## Point defects in crystals that contain selenium: maximum shift of a host atom and gap between filled and empty levels

Set: 12 point defects in crystals that contain selenium. Quantities: maximum shift of a host atom and gap between filled and empty levels. Source: PBEsol calculations in VASP.

| crystal | crystal structure | defect | max. shift of a host atom (Å) | gap between filled and empty levels (eV) |
|---|---|---|---|---|
| NbSe2 | – | Se vacancy, sheet, cell of 35 atoms | 0.45 | 0.00 |
| Sn3TeSeS | P3m1 | Se interstitial, cell of 25 atoms | 0.96 | 0.00 |
| Sn4Se3S5 | Cm | Sn interstitial, cell of 25 atoms | 0.32 | 0.00 |
| Cd6TeSe3S2 | Pm | Cd interstitial, cell of 25 atoms | 0.21 | 0.00 |
| MgHgTeSe | R3m | Mg-on-Te antisite, cell of 28 atoms | 1.88 | 0.00 |
| BiSb3Te2Se4 | – | Se vacancy (site 1 of 4), sheet, cell of 19 atoms | 0.11 | 0.27 |
| Mg2TeSe | Pmn2_1 | Mg vacancy (next to 1 Se and 3 Te), cell of 31 atoms | 0.77 | 0.58 |
| Zn2TeSe | Cm | O interstitial, −1.5% biaxial strain in the (11-20) plane, cell of 33 atoms | 0.54 | 0.61 |
| GaCu2BSe4 | I-4 | Se interstitial, cell of 33 atoms | 0.91 | 0.72 |
| Zn4CdSe5 | R3m | Cd-on-Zn antisite (site 2 of 4), cell of 30 atoms | 0.16 | 0.81 |
| BaHg2Si2Se7 | Pc | Se-on-Si antisite (site 2 of 2), cell of 24 atoms | 0.96 | 0.83 |
| SrGa2Se4 | Cccm | Ar interstitial, cell of 29 atoms | 0.09 | 1.75 |

Plotted against the gap between filled and empty levels, the maximum shift of a host atom shows no clear pattern.